We report the minimum direct gap and electron affinity of 10 films with (11-20) faces. Each value was calculated with HSE06, as implemented in VASP 6.6.1. Structural relaxation had been carried out with PBEsol before the present calculations.

| crystal | crystal structure | film | minimum direct gap (eV) | electron affinity (eV) |
|---|---|---|---|---|
| AlInCu2O4(11-20) | P-3m1 | 7.7 Å | 1.55 | 3.8 |
| ZnCd2Te3(11-20) | P3m1 | 4.5 Å | 2.89 | 3.0 |
| AgBiS2(11-20) | R-3m | 4.1 Å | 3.11 | 2.8 |
| GaInSb2(11-20) | P3m1 | 4.4 Å | 1.89 | 3.6 |
| ZnCdTe2(11-20) | P3m1 | 6.6 Å | 2.83 | 3.2 |
| Cd2TeS(11-20) | P3m1 | 4.3 Å | 3.21 | 3.1 |
| CuCl(11-20) | wurtzite | 5.6 Å | 3.77 | 3.0 |
| Ge2SnS3(11-20) | P3m1 | 5.8 Å | 1.09 | 3.8 |
| MgGeN2(11-20) | P3m1 | 11.2 Å | 1.86 | 3.7 |
| Sn2TeS(11-20) | R-3m | 4.3 Å | 1.85 | 3.5 |

Where the minimum direct gap is larger, the electron affinity is usually smaller. Compared with ZnCd2Te3(11-20), Cd2TeS(11-20) has a larger minimum direct gap (3.21 eV against 2.89 eV) but a larger electron affinity (3.1 eV against 3.0 eV), contrary to the trend. The 3 crystals that contain cadmium have a mean electron affinity of 3.1 eV, compared with 3.5 eV for the others.